### A comparison of maximum instantaneous d-shell moment and maximum lasting d-shell moment across crystals of two elements

Calculations with PBEsol+DMFT in w2dynamics provide the maximum instantaneous d-shell moment and maximum lasting d-shell moment of 12 crystals of two elements, which are set out in the table below. The crystal structures used in these calculations had previously been relaxed with r2SCAN+D3(BJ). DMFT describes the paramagnet at 600 K. The mean atomic mass listed in the table is not a result of the calculations but follows directly from the chemical formula.

| crystal | mean atomic mass (u) | max. instantaneous moment of a d shell (μB) | max. lasting moment of a d shell (μB) |
|---|---|---|---|
| MoS2 (P6_3/mmc) | 53 | 1.724 | 0.000 |
| TiS5 (Cmcm) | 35 | 1.487 | 0.000 |
| PdSe2 (CdI2 type) | 88 | 0.952 | 0.024 |
| PdS2 (CdI2 type) | 57 | 1.013 | 0.041 |
| MoSe2 (R3m) | 85 | 1.755 | 0.048 |
| RuS4 (C2/c) | 46 | 1.529 | 0.106 |
| NbS2 (R3m) | 52 | 1.695 | 0.245 |
| NbSe2 (R3m) | 84 | 1.710 | 0.289 |
| NbTe2 (R3m) | 116 | 1.760 | 0.303 |
| VS2 (P6_3/mmc) | 38 | 1.806 | 0.476 |
| VSe2 (P6_3/mmc) | 70 | 1.871 | 0.588 |
| VTe2 (P6_3/mmc) | 102 | 2.012 | 0.796 |

The series NbS2 0.245 μB, NbSe2 0.289 μB, NbTe2 0.303 μB replaces one element by its heavier counterparts in the same group, and with each replacement the maximum lasting d-shell moment increases. Looking across the table, the maximum instantaneous d-shell moment is mostly larger where the maximum lasting d-shell moment is larger, even if this does not hold for every pair of crystals.

An exception can be seen in RuS4 compared with MoS2, since RuS4 has a larger maximum lasting d-shell moment (0.106 μB as opposed to 0.000 μB) but a smaller maximum instantaneous d-shell moment (1.529 μB as opposed to 1.724 μB). Taken as a group, the 3 crystals that contain vanadium show a mean maximum lasting d-shell moment of 0.620 μB, compared with 0.117 μB for the others.